Films that contain nickel: surface energy and mean nearest-neighbour distance

Each row is one of 10 films that contain nickel, with its calculated surface energy and mean nearest-neighbour distance. The method was SevenNet-0, and the program was SevenNet.

```
crystal           crystal structure    film  surface energy (J/m²)  mean nearest-neighbour distance (Å)
Ni2B(101)                    I4/mcm   6.4 Å                  1.942                                2.012
BeFeNi2(110)                 P4/mmm   5.4 Å                  2.085                                2.302
CoNiCu(11-20)                  P3m1   3.8 Å                  2.044                                2.355
NiPdSi2(010)                 Pmn2_1  16.1 Å                  1.139                                2.384
NiCu2Pt(010)                   C2/m   5.3 Å                  1.841                                2.446
Al3NiPt(11-20)                 P3m1   8.2 Å                  1.101                                2.456
Al3Ni2Pt(100)                  Cmmm   6.2 Å                  1.110                                2.496
Al2NiPt(100)                 I4/mmm   8.3 Å                  1.036                                2.524
NiPt(110)                    P4/mmm   9.5 Å                  2.025                                2.587
In2NiAgPd(11-20)               P3m1   8.7 Å                  0.763                                2.655
```

Where the surface energy is higher, the mean nearest-neighbour distance is mostly smaller. One exception is NiPt(110). Its surface energy is higher than that of NiPdSi2(010), 2.025 J/m² against 1.139 J/m². Yet its mean nearest-neighbour distance is larger, 2.587 Å against 2.384 Å. A further exception: CoNiCu(11-20) has a higher surface energy than Ni2B(101) (2.044 J/m² vs. 1.942 J/m²), but its mean nearest-neighbour distance is larger (2.355 Å vs. 2.012 Å). The surface energy of BeFeNi2(110) is the highest here, at 2.085 J/m². That of In2NiAgPd(11-20) is the lowest, at 0.763 J/m².